**Data: mean nearest-neighbour distance, formation energy and maximum atomic spin moment of crystals of space group P4/nmm**

Below are mean nearest-neighbour distance, formation energy and maximum atomic spin moment for 12 crystals of space group P4/nmm. The values were computed with PBEsol, using the unnamed code. The column of mean atomic mass follows directly from each formula.

```
crystal,mean nearest-neighbour distance (Å),formation energy (eV/atom),mean atomic mass (u),max. spin moment of an atom (μB)
Gd2BiN,2.495,-1.35,134.37,6.902
CaMnBi2,3.013,-0.22,128.24,3.548
MnAuSb,2.657,0.30,124.56,3.020
LaFeBiO,2.517,-1.47,104.93,2.560
CoNiPd4,2.577,0.01,90.55,2.048
SmCoSbF,2.477,-1.70,87.51,5.477
CoCu4Ag2Rh,2.580,0.23,78.97,1.601
ErS2,2.705,-1.71,77.13,2.672
CoNiCu4Ag2,2.579,0.22,73.44,1.476
YCrAsS,2.551,-0.93,61.97,2.662
LaMnPO,2.288,-1.97,60.21,1.243
LaVBN,1.958,-0.82,53.67,0.261
```

Crystals with a higher mean atomic mass mostly have a larger maximum atomic spin moment as well. CoNiPd4 and ErS2 depart from this. The mean atomic mass of CoNiPd4 is higher (90.55 u against 77.13 u), but its maximum atomic spin moment is smaller (2.048 μB against 2.672 μB).

The same departure occurs for CoCu4Ag2Rh relative to YCrAsS: with mean atomic mass at 78.97 u against 61.97 u, the maximum atomic spin moment of CoCu4Ag2Rh is smaller, at 1.601 μB against 2.662 μB. Gd2BiN has the largest maximum atomic spin moment in the table (6.902 μB), LaVBN the smallest (0.261 μB). Mean maximum atomic spin moment: 4.337 μB for the 3 crystals that contain bismuth, 2.273 μB for the rest.